Crystals of space group Fm-3m that contain oxygen, calculated minimum direct gap and lattice parameter a

For 9 crystals of space group Fm-3m that contain oxygen, GPAW calculations at the r2SCAN level give the minimum direct gap and lattice parameter a shown below. The mean atomic mass is not a calculated result. It follows from the formula.

| crystal | mean atomic mass (u) | minimum direct gap (eV) | a (Å) |
|---|---|---|---|
| ZrSn2PbO6 | 63.2 | 2.161 | 8.346 |
| Ba2TaInO6 | 66.6 | 4.812 | 8.316 |
| KHf2BiO6 | 70.1 | 1.346 | 8.218 |
| Ba2TiSnO6 | 53.7 | 3.435 | 8.136 |
| SrSn2PbO6 | 62.8 | 2.363 | 8.122 |
| Sr2TiSnO6 | 43.8 | 3.594 | 7.970 |
| Sr2MgWO6 | 47.9 | 3.412 | 7.918 |
| Ca2MgWO6 | 38.4 | 3.328 | 7.790 |
| WMoO6 | 47.0 | 0.493 | 7.576 |

By and large, the crystals with the higher mean atomic mass are also those with the larger lattice parameter a. Against this tendency, the mean atomic mass of KHf2BiO6 exceeds that of ZrSn2PbO6 (70.1 u against 63.2 u), while its lattice parameter a is smaller: 8.218 Å against 8.346 Å. The largest lattice parameter a belongs to ZrSn2PbO6 (8.346 Å), the smallest to WMoO6 (7.576 Å). The 3 entries that contain tungsten average 7.761 Å in lattice parameter a, against 8.185 Å for all other entries.